Calculated volume per atom and density for crystals of space group Cmmm

The following table gives calculated volume per atom and density for 11 crystals of space group Cmmm. The calculations used PBEsol and were carried out with VASP 6.6.1. Mean atomic masses are included for reference. They follow from the formula of each crystal.

```
crystal,mean atomic mass (u),volume per atom (Å³),density (g/cm³)
TaW,182,16.56,18.29
ZnCu,64,12.43,8.61
SnPb3Se4,132,27.91,7.86
Be3WN4,33,7.85,7.06
MgZn3O4,36,9.65,6.12
AlNi,43,11.73,6.06
Sr2PbSe3,103,33.03,5.19
Ga2SbP3,59,20.16,4.86
TiAl,37,15.72,3.95
LiTi2P3,33,16.00,3.38
BaSr,112,55.37,3.37
```

As a tendency, the mean atomic mass is higher for crystals whose volume per atom is larger. Sr2PbSe3 and TaW run against the tendency: with a volume per atom of 33.03 Å³ against 16.56 Å³, Sr2PbSe3 has the larger volume per atom, whereas its mean atomic mass, 103 u against 182 u, is lower.